Calculations with HSE06 in VASP 6.6.1 gave the electron affinity, ionisation energy, maximum atomic spin moment and band gap of the 10 sheets that contain bromine listed here. Before these calculations, all structures had been relaxed using PBEsol.

| crystal | electron affinity (eV) | ionisation energy (eV) | max. spin moment of an atom (μB) | band gap (eV) |
|---|---|---|---|---|
| NiBr2 | 3.86 | 7.18 | 1.6 | 3.3 |
| Na2ReI4Br2 | 4.63 | 7.09 | 2.7 | 2.5 |
| Na2ReIBr5 | 4.60 | 7.34 | 2.7 | 2.7 |
| CrGaBr6 | 4.33 | 7.70 | 3.1 | 3.4 |
| CrSBr | 4.90 | 6.91 | 3.0 | 2.0 |
| Na2ReBr6 | 4.63 | 7.52 | 2.6 | 2.9 |
| Na2ReI3Br3 | 4.61 | 7.15 | 2.7 | 2.5 |
| CrFeBr6 | 5.07 | 7.53 | 4.0 | 2.5 |
| VBr3 | 4.91 | 7.20 | 1.9 | 2.3 |
| CrAlBr6 | 4.33 | 7.65 | 3.1 | 3.3 |

The electron affinity ranged from 3.86 eV for NiBr2 to 5.07 eV for CrFeBr6. The crystals with the larger electron affinity generally had the smaller band gap. An exception was CrFeBr6: its electron affinity of 5.07 eV was larger than the 4.90 eV of CrSBr, yet its band gap, 2.5 eV, was larger than that of CrSBr, 2.0 eV.